# The lattice parameter b and mean nearest-neighbour distance of crystals of space group Pm that contain tellurium

The following data cover 8 crystals of space group Pm that contain tellurium. Their lattice parameter b and mean nearest-neighbour distance were calculated with rVV10, using the unnamed plane-wave code.

```
crystal      b (Å)  mean nearest-neighbour distance (Å)
ZrW2MoTe8    3.597                               2.8065
Hg3SnTe2Se2  4.290                               2.9301
Ta2Mo2Te7Se  3.566                               2.7669
ZrMo3Te8     3.583                               2.8035
Bi2Sb2Te3S3  4.227                               2.8517
In2Bi2Te5S   4.366                               2.9342
PtMo3Te2Se6  3.439                               2.6025
Ge3SnTe2Se2  4.183                               2.7410
```

Where the lattice parameter b is larger, the mean nearest-neighbour distance is generally larger too. One departure from the tendency involves Ge3SnTe2Se2 and ZrMo3Te8. Although Ge3SnTe2Se2 has the larger lattice parameter b of the two, at 4.183 Å against 3.583 Å, its mean nearest-neighbour distance of 2.7410 Å is smaller than the 2.8035 Å of ZrMo3Te8. The lattice parameter b ranges from 3.439 Å for PtMo3Te2Se6 to 4.366 Å for In2Bi2Te5S.